The table below lists the Young's modulus and minimum optical phonon frequency of 6 crystals of space group P6/mmm, calculated with LDA in GPAW. The mean atomic mass is determined by the formula and does not depend on the calculations.

```
crystal  Young's modulus (GPa)  mean atomic mass (u)  min. optical phonon at Γ (cm⁻¹)
LaGa2                    137.9                 92.79                            51.61
Ti                       159.8                 47.87                           136.38
MgTiB4                   382.3                 19.24                           233.88
YB2                      384.6                 36.84                           360.85
LuB2                     439.8                 65.53                           370.10
TaB2                     554.9                 67.52                           417.25
```

The highest Young's modulus here is that of TaB2, 554.9 GPa, and the lowest is found for LaGa2, 137.9 GPa. The order of the crystals by Young's modulus and by minimum optical phonon frequency is identical throughout the table.